I calculated the density of states near the Fermi level and lattice parameter a of 6 crystals of space group Fm-3m that contain molybdenum with r2SCAN, using GPAW 26.7.0, and the values are collected in the table below.

| crystal | DOS within 0.2 eV of the Fermi level (states/eV per atom) | a (Å) |
|---|---|---|
| Ba2FeMoO6 | 0.2 | 8.08 |
| Ba2CoMoO6 | 0.5 | 8.07 |
| Zn6Mo | 0.6 | 7.62 |
| Tl2MoCl6 | 0.6 | 9.84 |
| Cs2MoBr6 | 0.7 | 10.82 |
| Ga6Mo | 0.8 | 7.80 |

Density of states near the Fermi level and lattice parameter a don't seem to be connected here in any obvious way. Of all the crystals here, Cs2MoBr6 has the largest lattice parameter a, 10.82 Å, and Zn6Mo the smallest lattice parameter a, 7.62 Å.